## Computed mean nearest-neighbour distance, band gap and electron affinity for films with (11-20) faces

The table gives the mean nearest-neighbour distance, band gap and electron affinity of 13 films with (11-20) faces, all of which I computed at the PBEsol level using VASP.

| crystal | crystal structure | film | mean nearest-neighbour distance (Å) | band gap (eV) | electron affinity (eV) |
|---|---|---|---|---|---|
| CsInO2(11-20) | P6_3/mmc | 8.5 Å | 2.3106 | 1.61 | 1.844 |
| KGdS2(11-20) | R-3m | 6.1 Å | 2.7703 | 1.14 | 3.017 |
| Ga2InSbP2(11-20) | P3m1 | 4.1 Å | 2.3918 | 1.56 | 3.783 |
| ZnCd4Te5(11-20) | R3m | 9.1 Å | 2.7188 | 1.49 | 3.799 |
| LiScS2(11-20) | P-6m2 | 17.4 Å | 2.4747 | 1.20 | 3.833 |
| ZnAlAsSe(11-20) | R3m | 8.0 Å | 2.4094 | 1.74 | 3.843 |
| HgP2(11-20) | P6_3/mmc | 4.9 Å | 2.4928 | 0.99 | 3.846 |
| ZnCdTeSe(11-20) | R3m | 6.5 Å | 2.4990 | 1.54 | 3.891 |
| SnPb4Te4Se(11-20) | R3m | 9.1 Å | 2.9639 | 0.72 | 3.949 |
| GaP(11-20) | wurtzite | 11.5 Å | 2.3263 | 1.42 | 3.971 |
| Zn2Hg2SeS3(11-20) | – | 8 Å, Se at the surface | 2.3505 | 1.38 | 4.339 |
| MnTe(11-20) | wurtzite | 4.4 Å | 2.6585 | 0.34 | 4.431 |
| KBrF6(11-20) | R-3 | 11.3 Å | 1.9992 | 3.69 | 4.841 |

In terms of mean nearest-neighbour distance, SnPb4Te4Se(11-20) (2.9639 Å) and KBrF6(11-20) (1.9992 Å) mark the two ends of the set. A larger mean nearest-neighbour distance mostly goes along with a smaller band gap in this set. Compare ZnCd4Te5(11-20) and LiScS2(11-20). The mean nearest-neighbour distance of ZnCd4Te5(11-20) is larger (2.7188 Å against 2.4747 Å), but its band gap is larger (1.49 eV against 1.20 eV), contrary to the tendency.